For 11 crystals of four elements, the table gives the elastic constant C13 and Debye temperature as calculated with PBEsol using VASP 6.6.1.

| crystal | structure | C13 (GPa) | elastic Debye temperature (K) |
|---|---|---|---|
| TaNb2CN2 | P-6m2 | 135.06 | 659.23 |
| NbW2CN2 | P3m1 | 222.59 | 618.25 |
| CdSiCS | P3m1 | 59.38 | 473.72 |
| LuAlIn2O6 | R3 | 108.33 | 468.53 |
| AlGaIn2As4 | P-42m | 48.19 | 284.65 |
| AlGa2InSb4 | R3m | 27.08 | 238.15 |
| SnPb2SeS2 | P-3m1 | 44.87 | 236.48 |
| ZnAlInSe4 | I-4 | 27.51 | 235.42 |
| CdPbTeSe | R3m | 44.12 | 183.21 |
| Cd6TeSe3S2 | P3m1 | 37.51 | 179.57 |
| MgCdTeSe | P3m1 | 31.55 | 178.12 |

Crystals with a higher elastic constant C13 tend to have a higher Debye temperature, though not in every case. CdPbTeSe has a higher elastic constant C13 than AlGa2InSb4 (44.12 GPa against 27.08 GPa). Its Debye temperature, at 183.21 K, is nevertheless lower than the 238.15 K of AlGa2InSb4. The tendency also fails for Cd6TeSe3S2 compared with ZnAlInSe4. Although Cd6TeSe3S2 has a higher elastic constant C13, 37.51 GPa against 27.51 GPa, its Debye temperature is lower: 179.57 K against 235.42 K. The highest elastic constant C13 is found for NbW2CN2 and the lowest for AlGa2InSb4, with 222.59 GPa and 27.08 GPa. A mean elastic constant C13 of 139.01 GPa holds for the 3 crystals that contain carbon, and one of 46.14 GPa for the others.